The table lists the defect formation energy and outward shift of the neighbours of 13 phosphorus vacancies, calculated with PBE in VASP.

| crystal | crystal structure | defect | defect formation energy (eV) | mean outward shift of neighbours (Å) |
|---|---|---|---|---|
| Zn3Sn2PbP6 | P-4m2 | P vacancy (site 3 of 3), cell of 23 atoms | 0.6 | 0.0 |
| NbPS | Immm | P vacancy, cell of 29 atoms | 1.4 | 0.0 |
| Si3P4 | I-43d | P vacancy, cell of 27 atoms | 1.9 | -0.3 |
| AlGa2In2P5 | R3m | P vacancy (next to 1 Al and 3 In), cell of 29 atoms | 2.3 | -0.3 |
| Al2Ga2BP5 | R3m | P vacancy (next to 3 B and 1 Ga), cell of 29 atoms | 2.4 | 0.4 |
| Ca3PI3 | Pm-3m | P vacancy, cell of 27 atoms | 3.1 | 0.3 |
| RuP4 | P-1 | P vacancy (site 4 of 6), cell of 29 atoms | 3.2 | 0.0 |
| InPt5P | P4/mmm | P vacancy, cell of 27 atoms | 3.2 | 0.0 |
| Al2Ga3InP6 | P3m1 | P vacancy (site 3 of 6), cell of 35 atoms | 3.3 | -0.2 |
| Al6GaBP8 | P-42m | P vacancy (next to 1 B), cell of 31 atoms | 3.3 | 0.6 |
| Al4Sb2AsP | Pm | P vacancy, cell of 31 atoms | 3.5 | -0.1 |
| Al2InP3 | P3m1 | P vacancy (next to 3 Al and 1 In), cell of 23 atoms | 3.5 | -0.1 |
| Al2In3P5 | R3m | P vacancy (site 3 of 5), cell of 29 atoms | 4.2 | -0.1 |

In this table there is no clear relation between the defect formation energy and the outward shift of the neighbours. The P vacancy in Al2In3P5 has the highest defect formation energy in the table, at 4.2 eV, while the P vacancy in Zn3Sn2PbP6 has the lowest, at 0.6 eV. The defects are neutral, and their energies are for atoms exchanged with the pure elements.